This brief records the gap between filled and empty levels and maximum atomic spin moment calculated for 7 point defects in crystals that contain nitrogen. All values came from rSCAN calculations run in GPAW. The geometries came from an earlier relaxation with PBEsol.

| crystal | crystal structure | defect | gap between filled and empty levels (eV) | max. spin moment of an atom (μB) |
|---|---|---|---|---|
| Si3N4 | I-43d | Si-on-N antisite, cell of 28 atoms | 0.9 | 0.253 |
| Ge3N4 | I-43d | C-doped, cell of 28 atoms | 1.6 | 0.267 |
| GaN | wurtzite | Ga vacancy, cell of 35 atoms | 0.3 | 0.271 |
| Li3N | P6/mmm | Pt-doped, +1% biaxial strain in the (0001) plane, cell of 32 atoms | 0.0 | 0.426 |
| LiCSN | P6_3mc | 25% O | 1.3 | 0.217 |
| Al2GaN3 | P3m1 | Al vacancy (site 2 of 2), cell of 23 atoms | 0.4 | 0.266 |
| GaAl3N4 | P-43m | Si-doped, cell of 32 atoms | 0.0 | 0.207 |

Across the entries, the gap between filled and empty levels and the maximum atomic spin moment varied without a clear pattern between them. Of all entries, Pt-doped Li3N gave the largest maximum atomic spin moment (0.426 μB) and Si-doped GaAl3N4 the smallest (0.207 μB).